The following table summarises transverse speed of sound, bulk modulus and mean nearest-neighbour distance for 10 crystals of space group Pm-3m. The values were computed in VASP at the PBEsol level.

```
crystal   transverse speed of sound (km/s)  bulk modulus (GPa)  mean nearest-neighbour distance (Å)
K4I3F                                1.538                  13                                 3.40
HgPb3Te4                             1.554                  46                                 3.17
RbK3Cl4                              2.049                  18                                 3.17
Ba3SrCl8                             1.942                  35                                 3.05
La3LuS4                              2.596                  94                                 2.85
Li4Br3Cl                             2.452                  30                                 2.67
NbCo2Ag                              2.396                 193                                 2.53
Ca3GeO                               3.958                  63                                 2.53
Zr3HfC4                              4.621                 241                                 2.33
Mg3ZnO4                              5.008                 168                                 2.11
```

Of the crystals listed, Zr3HfC4 has the highest bulk modulus, at 241 GPa, and K4I3F the lowest, at 13 GPa. Crystals with a larger mean nearest-neighbour distance tend to have a lower bulk modulus, though not without exceptions. One departure from this is found for HgPb3Te4 compared with Li4Br3Cl. The mean nearest-neighbour distance is larger for HgPb3Te4 (3.17 Å against 2.67 Å), but the bulk modulus is higher (46 GPa against 30 GPa).